The data set covers 17 films with (11-20) faces. For each crystal it gives mean nearest-neighbour distance and surface energy, calculated with MEAM using LAMMPS.

| crystal | crystal structure | film | mean nearest-neighbour distance (Å) | surface energy (J/m²) |
|---|---|---|---|---|
| Li(11-20) | R-3m | 4.6 Å | 3.0205 | 0.4 |
| Al3Ni(11-20) | R-3m | 5.7 Å | 2.5353 | 1.1 |
| Al2Ni(11-20) | CdI2 type | 7.0 Å | 2.4691 | 1.2 |
| NiPd(11-20) | WC type | 4.1 Å | 2.4679 | 1.6 |
| NiCu(11-20) | R-3m | 6.2 Å | 2.4532 | 1.7 |
| CoCu(11-20) | WC type | 6.1 Å | 2.4271 | 1.7 |
| Ni2Pd(11-20) | P-3m1 | 6.6 Å | 2.4706 | 1.7 |
| Cu2Pt(11-20) | P-3m1 | 6.7 Å | 2.5044 | 1.7 |
| Ni2Cu(11-20) | CdI2 type | 5.0 Å | 2.4253 | 1.8 |
| AlN(11-20) | wurtzite | 4.7 Å | 1.8738 | 1.8 |
| Si3C(11-20) | P3m1 | 5.1 Å | 1.9693 | 1.9 |
| Si5C(11-20) | P3m1 | 7.2 Å | 2.1402 | 1.9 |
| CuPt(11-20) | R-3m | 6.8 Å | 2.5566 | 1.9 |
| CoPt(11-20) | R-3m | 6.7 Å | 2.5977 | 2.3 |
| Nb4C3(11-20) | R3m | 7.8 Å | 2.1840 | 2.5 |
| Zr(11-20) | hcp | 4.8 Å | 3.0170 | 2.5 |
| Ir(11-20) | hcp | 5.5 Å | 2.7030 | 3.0 |

The mean nearest-neighbour distance ranges from 1.8738 Å for AlN(11-20) to 3.0205 Å for Li(11-20). No clear trend links mean nearest-neighbour distance and surface energy in these data.